Outward shift of the neighbours, maximum shift of a host atom and defect formation energy of point defects in crystals that contain tin

The table below lists outward shift of the neighbours, maximum shift of a host atom and defect formation energy for 10 point defects in crystals that contain tin, calculated with SevenNet-l3i5+D3(BJ) in SevenNet 0.13.0.

```
crystal     crystal structure                                                     defect  mean outward shift of neighbours (Å)  max. shift of a host atom (Å)  defect formation energy (eV)
MgSn2O3                P2_1/m          Mg-on-Sn antisite (site 1 of 2), cell of 24 atoms                                   0.0                          0.033                         -1.82
SrInSn               P6_3/mmc                Sr vacancy (next to 6 Sn), cell of 35 atoms                                   0.0                          0.067                          2.51
HfSnS4                  P-3m1                         S-on-Sn antisite, cell of 24 atoms                                  -0.1                          0.127                          3.49
GeSn3O8                  P2/m                  O vacancy (site 2 of 4), cell of 23 atoms                                   0.0                          0.250                          4.14
SiSn3O8                  Cmmm                 O vacancy (next to 3 Sn), cell of 23 atoms                                  -0.2                          0.279                          4.42
Zn3CdSn2O8               Imm2  O vacancy (next to 1 Cd, 1 Sn and 2 Zn), cell of 27 atoms                                  -0.1                          0.374                          3.56
MgSn2Br6                P-31m                               Sn vacancy, cell of 26 atoms                                  -0.1                          0.432                          1.30
SiGeSnN4                   Cc                  N vacancy (site 2 of 4), cell of 27 atoms                                  -0.1                          0.452                          1.70
Sn2SeS3                  P3m1                  S vacancy (site 1 of 3), cell of 23 atoms                                   0.0                          0.660                          1.71
ZrSnC2                   P3m1                 Zr vacancy (site 3 of 4), cell of 47 atoms                                   0.4                          0.916                          7.61
```

Knowing maximum shift of a host atom gives no clear indication of defect formation energy for these crystals. The Zr vacancy in ZrSnC2 has the largest maximum shift of a host atom, 0.916 Å, and the Mg-on-Sn antisite in MgSn2O3 the smallest, 0.033 Å.

Defect energies are given for neutral defects, with atoms exchanged with the pure elements.